## Project table of crystals that contain gallium with Debye temperature and longitudinal speed of sound

Below are calculated Debye temperature and longitudinal speed of sound for 7 crystals that contain gallium. The method throughout is SevenNet-l3i5, and the code is SevenNet. Calculations of this kind do not tell us whether all of these crystals can be made, and some of them exist only on paper.

\begin{tabular}{lrrr}
\hline
crystal & structure & elastic Debye temperature (K) & longitudinal speed of sound (km/s) \\
\hline
Mg2Sc2AlGaO8 & Pm & 619.7 & 8.0 \\
ScGaO3 & C2/m & 547.2 & 7.2 \\
AlGaCu2O4 & P2/c & 506.1 & 6.6 \\
LuGaB4 & Cmmm & 501.4 & 6.1 \\
AlGaO3 & cubic perovskite & 479.5 & 7.1 \\
SrGa2Ge2O8 & P-3 & 360.7 & 5.4 \\
Ga3AsPN & P3m1 & 318.0 & 4.9 \\
\hline
\end{tabular}

On the whole, the longitudinal speed of sound goes up as the Debye temperature goes up. Expect some exceptions. For AlGaCu2O4 and AlGaO3 the rule breaks down. The Debye temperature is 506.1 K for AlGaCu2O4 and 479.5 K for AlGaO3, while the longitudinal speed of sound is 6.6 km/s for AlGaCu2O4 and 7.1 km/s for AlGaO3, so the longitudinal speed of sound of AlGaCu2O4 is lower. If we take only the 3 crystals that contain aluminium, the Debye temperature averages 535.1 K. Over the remaining crystals it averages 431.8 K.